Computed mean nearest-neighbour distance, band gap, formation energy and density for a set of crystals of three elements

The table lists the mean nearest-neighbour distance, band gap, formation energy and density of 10 crystals of three elements, which I calculated with r2SCAN+D3(BJ) in GPAW.

\begin{tabular}{lrrrrr}
\hline
crystal & structure & mean nearest-neighbour distance (Å) & band gap (eV) & formation energy (eV/atom) & density (g/cm³) \\
\hline
ZrTi2S6 & P-3m1 & 2.4690 & 0.370 & -1.6636 & 3.5 \\
ZrSn2S6 & C2/m & 2.5573 & 0.969 & -0.9909 & 4.2 \\
CsGeI3 & cubic perovskite & 3.2048 & 0.544 & -1.1375 & 4.7 \\
SnPBr & P3m1 & 2.6802 & 0.902 & -0.2953 & 4.7 \\
SnPbI6 & R3 & 2.9312 & 0.943 & -0.7867 & 5.3 \\
As2TeC2 & P-3m1 & 2.0796 & 0.000 & 0.8219 & 6.1 \\
SnBiBr & P3m1 & 3.0383 & 0.000 & -0.1859 & 6.7 \\
TaTlSe4 & P-6m2 & 2.7032 & 0.000 & -0.3028 & 8.0 \\
TaTeS & P-6m2 & 2.6333 & 0.000 & -0.7870 & 8.3 \\
ReTeS & R3m & 2.4879 & 0.000 & -0.1151 & 9.4 \\
\hline
\end{tabular}

The 4 crystals that contain tin have a mean band gap of 0.704 eV, the others one of 0.152 eV. In general, where the band gap is larger, the density tends to be lower. This does not hold for SnPbI6 and ZrTi2S6. With 0.943 eV against 0.370 eV, SnPbI6 has the larger band gap, yet its density is higher: 5.3 g/cm³ against 3.5 g/cm³.